The density and volume per atom shown here for 8 crystals of space group P2/m that contain tellurium were obtained by calculation, with LDA as the method and CP2K 2026.2 as the program. The mean atomic mass comes straight from the formula and is not an outcome of the calculations.

| crystal | density (g/cm³) | mean atomic mass (u) | volume per atom (Å³) |
|---|---|---|---|
| Al4Te3Se3 | 5.04 | 73 | 23.963 |
| Sc4Te3Se3 | 5.23 | 80 | 25.363 |
| Sb2TeSeS | 6.07 | 96 | 26.379 |
| Sn4TeSeS2 | 6.08 | 93 | 25.443 |
| Sb4Te3Se3 | 6.45 | 111 | 28.514 |
| ZrTiSn2Te8 | 6.56 | 116 | 29.485 |
| BiSbTeSe2 | 7.24 | 123 | 28.256 |
| Sn4Pb2Te3Se3 | 7.33 | 126 | 28.494 |

If we compare the mean atomic mass with the volume per atom, we find that the two rise together for the most part. The tendency does not always hold. For BiSbTeSe2 the mean atomic mass is 123 u, for Sb4Te3Se3 it is 111 u. The volume per atom of BiSbTeSe2 is 28.256 Å³, which is smaller than the 28.514 Å³ of Sb4Te3Se3. The largest volume per atom in the table belongs to ZrTiSn2Te8, at 29.485 Å³, and the smallest to Al4Te3Se3, at 23.963 Å³.